**Band gap and formation energy of crystals of four elements**

Listed: band gap and formation energy of 8 crystals of four elements, computed with PBE in ABINIT.

| crystal | band gap (eV) | formation energy (eV/atom) |
|---|---|---|
| LuNbSi2O8 (I-4m2) | 2.71 | -2.86 |
| Sr2ZrSnO6 (Amm2) | 2.29 | -2.68 |
| Li2TaNbO6 (P4/m) | 2.07 | -2.53 |
| Cs4VBiCl12 (P-3m1) | 0.00 | -1.53 |
| MgZn2CdS4 (Pm) | 1.90 | -0.92 |
| YAlRu3Si (P6_3/mmc) | 0.00 | -0.50 |
| In4SbAsP2 (Cm) | 0.00 | -0.18 |
| Rb4InAgH8 (Cmmm) | 0.00 | 0.07 |

Averaged over the 3 crystals that contain oxygen, the band gap is 2.36 eV. Over the remaining crystals it is 0.38 eV. Where the band gap is larger, the formation energy is usually lower. Against this trend, the formation energy of MgZn2CdS4 (-0.92 eV/atom) is higher than that of Cs4VBiCl12 (-1.53 eV/atom), even though the band gap of MgZn2CdS4 (1.90 eV) is larger than that of Cs4VBiCl12 (0.00 eV).

PBE usually gives band gaps smaller than those measured.